## Crystals that contain aluminium: minimum direct gap, mean nearest-neighbour distance and density

For 9 crystals that contain aluminium, minimum direct gap, mean nearest-neighbour distance and density were calculated with r2SCAN+D3(BJ) in GPAW 26.7.0, and the table gives the results.

```
crystal,structure,minimum direct gap (eV),mean nearest-neighbour distance (Å),density (g/cm³)
AlCdS2Cl,P2/m,2.15,2.43,3.549
Al3GaAs2P2,P3m1,1.90,2.39,3.507
AlGaTlP3,P3m1,0.97,2.39,4.881
Al3AsP2,Imm2,1.92,2.38,2.861
AlGa3P4,Cm,2.22,2.36,3.679
AlPS4,P-42c,3.29,2.09,2.160
AlN,WC type,2.35,2.07,3.895
LiAlO2,R-3m,7.61,1.96,3.421
AlBN2,P-6m2,2.95,1.65,2.229
```

- The minimum direct gap is largest for LiAlO2 and smallest for AlGaTlP3.
- Where the minimum direct gap is larger, the mean nearest-neighbour distance is mostly smaller.
- An exception is AlCdS2Cl. Its minimum direct gap, 2.15 eV, is larger than that of Al3GaAs2P2, 1.90 eV, but its mean nearest-neighbour distance, 2.43 Å, is larger than the 2.39 Å of Al3GaAs2P2.
- For the 5 crystals that contain phosphorus, the minimum direct gap averages 2.06 eV. The remaining crystals average 3.77 eV.

Not all of these crystals are necessarily possible to make, which these calculations cannot show, and some exist only on paper.